# Calculated band gap and energy above the bulk for sheets that contain lead

The table lists band gap and energy above the bulk for 9 sheets that contain lead, calculated with r2SCAN+D3(BJ) in GPAW 26.7.0.

\begin{tabular}{lrrr}
\hline
crystal & form & band gap (eV) & energy above the bulk (J/m²) \\
\hline
Ga2GePbTe2 & single layer & 0.16 & 0.2 \\
HgPbSe2 & single layer & 0.67 & 0.3 \\
SnPbI6 & single layer & 1.10 & 0.2 \\
PbF4 & single layer & 3.60 & 0.3 \\
CdPbTe2 & single layer & 1.23 & 0.3 \\
ZrPbBr6 & 2 layers & 2.98 & 0.2 \\
HgPbTe2 & 3 layers & 0.15 & 0.3 \\
PbI2 & single layer & 2.95 & 0.2 \\
PbO & 3 layers & 2.64 & 0.4 \\
\hline
\end{tabular}

The band gap is largest for PbF4, at 3.60 eV, and smallest for HgPbTe2, at 0.15 eV. No clear link between the band gap and the energy above the bulk appears here.